The transverse speed of sound, phonon-limited resistivity at 300 K and lattice parameter c of crystals of space group P4/nmm that contain carbon, calculated

The table gives transverse speed of sound, phonon-limited resistivity at 300 K and lattice parameter c for 7 crystals of space group P4/nmm that contain carbon, calculated with PBEsol in the unnamed code.

```json
[
  {"crystal": "ZrTiC2", "transverse speed of sound (km/s)": 5.4, "resistivity from phonons at 300 K (μΩ cm)": 22.8, "c (Å)": 8.9540},
  {"crystal": "ZrNbC2", "transverse speed of sound (km/s)": 5.2, "resistivity from phonons at 300 K (μΩ cm)": 32.5, "c (Å)": 9.0916},
  {"crystal": "HfTiC2", "transverse speed of sound (km/s)": 4.4, "resistivity from phonons at 300 K (μΩ cm)": 20.4, "c (Å)": 8.8909},
  {"crystal": "HfNbC2", "transverse speed of sound (km/s)": 4.4, "resistivity from phonons at 300 K (μΩ cm)": 34.7, "c (Å)": 9.0325},
  {"crystal": "TaNbC2", "transverse speed of sound (km/s)": 4.4, "resistivity from phonons at 300 K (μΩ cm)": 17.8, "c (Å)": 8.8957},
  {"crystal": "NbWC", "transverse speed of sound (km/s)": 3.6, "resistivity from phonons at 300 K (μΩ cm)": 24.6, "c (Å)": 7.6196},
  {"crystal": "LaRuC", "transverse speed of sound (km/s)": 2.2, "resistivity from phonons at 300 K (μΩ cm)": 70.5, "c (Å)": 8.1968}
]
```

The smallest lattice parameter c is that of NbWC, 7.6196 Å. The largest is that of ZrNbC2, 9.0916 Å. A higher transverse speed of sound tends to go with a larger lattice parameter c, though not in every case. ZrTiC2 and ZrNbC2 are an exception. The transverse speed of sound of ZrTiC2, 5.4 km/s, exceeds that of ZrNbC2, 5.2 km/s, yet the lattice parameter c of ZrTiC2 is smaller: 8.9540 Å against 9.0916 Å.